## Table of lattice parameter a and density for crystals of space group P-4m2 that contain carbon

The table listed the lattice parameter a and density of 8 crystals of space group P-4m2 that contain carbon, calculated with PBEsol in CP2K. The mean atomic mass came from the formula alone and needed no calculation.

| crystal | a (Å) | mean atomic mass (u) | density (g/cm³) |
|---|---|---|---|
| SiC3 | 2.80 | 16.03 | 3.321 |
| Si3C | 3.42 | 24.07 | 2.715 |
| Si7C | 3.65 | 26.08 | 2.487 |
| ScZnInC2 | 3.78 | 49.84 | 5.456 |
| GePb4C3 | 3.88 | 117.18 | 8.793 |
| ScInCdC2 | 3.94 | 59.24 | 5.756 |
| ScInHgC2 | 3.96 | 76.88 | 7.271 |
| ScInSnC2 | 4.12 | 60.50 | 4.899 |

A higher mean atomic mass mostly went together with a larger lattice parameter a. Compared with ScInSnC2, GePb4C3 had a higher mean atomic mass, 117.18 u against 60.50 u, but a smaller lattice parameter a, 3.88 Å against 4.12 Å, contrary to the tendency. Of the crystals listed, ScInSnC2 had the largest lattice parameter a, 4.12 Å, and SiC3 had the smallest lattice parameter a, 2.80 Å. For the 3 crystals that contain silicon, the mean lattice parameter a came to 3.29 Å. The remaining crystals averaged 3.94 Å.